### Ionisation energy and band gap of films with (111) faces

The following values of ionisation energy and band gap were obtained by calculation for 8 films with (111) faces. All calculations used PBEsol as implemented in VASP 6.6.1. Structural relaxation had been carried out earlier with PBE, not with the method of these calculations.

| crystal | crystal structure | film | ionisation energy (eV) | band gap (eV) |
|---|---|---|---|---|
| Mg2Sn(111) | antifluorite | 11.8 Å | 3.4 | 0.15 |
| SrH2(111) | fluorite | 13.5 Å | 4.0 | 1.14 |
| Ge(111) | diamond | 10.0 Å, H-capped | 4.5 | 0.28 |
| Si(111) | diamond | 15.8 Å, H-capped | 4.7 | 0.80 |
| Cu2O(111) | Pn-3m | 12.4 Å | 4.9 | 0.43 |
| Cs2SnI6(111) | Fm-3m | 7.0 Å | 5.8 | 0.67 |
| K2PtCl6(111) | Fm-3m | 17.3 Å | 6.7 | 1.83 |
| CdF2(111) | – | 10 Å, F at the surface | 8.3 | 2.98 |

In general, the ionisation energy is higher where the band gap is larger. SrH2(111) and Cu2O(111) do not follow the tendency. The band gap is 1.14 eV for SrH2(111) and 0.43 eV for Cu2O(111), so larger for SrH2(111), while the ionisation energy of SrH2(111) (4.0 eV) is lower than that of Cu2O(111) (4.9 eV). Among these crystals the band gap is largest for CdF2(111) (2.98 eV) and smallest for Mg2Sn(111) (0.15 eV).